For this sheet I ran mBJ calculations in VASP on 8 crystals that contain potassium. The table gives the resulting minimum direct gaps. I did not relax the structures again, as this had been done beforehand with PBEsol. I did not calculate the mean atomic mass. It is fixed by the chemical formula alone.

```
crystal    structure  mean atomic mass (u)  minimum direct gap (eV)
K2HgSnTe4      I-42m                   113                      1.0
KNaNb2O6          R3                    34                      3.1
K2TaNbO6          Pm                    45                      3.1
KSbO3            R-3                    42                      4.8
KNaSeO4        P-3m1                    29                      6.6
K3Ca2Cl7      I4/mmm                    37                      6.8
K2Si2O5       I4_1/a                    24                      7.6
KBe2BO3F2        R32                    17                     10.1
```

The minimum direct gap and the mean atomic mass tend to move in opposite directions: where the minimum direct gap is larger, the mean atomic mass is mostly lower. I note an exception in KSbO3 and KNaNb2O6: KSbO3 has the larger minimum direct gap (4.8 eV, against 3.1 eV for KNaNb2O6), while its mean atomic mass of 42 u is higher than the 34 u of KNaNb2O6. Among these crystals, the minimum direct gap of KBe2BO3F2 is largest, at 10.1 eV, while that of K2HgSnTe4 is smallest, at 1.0 eV.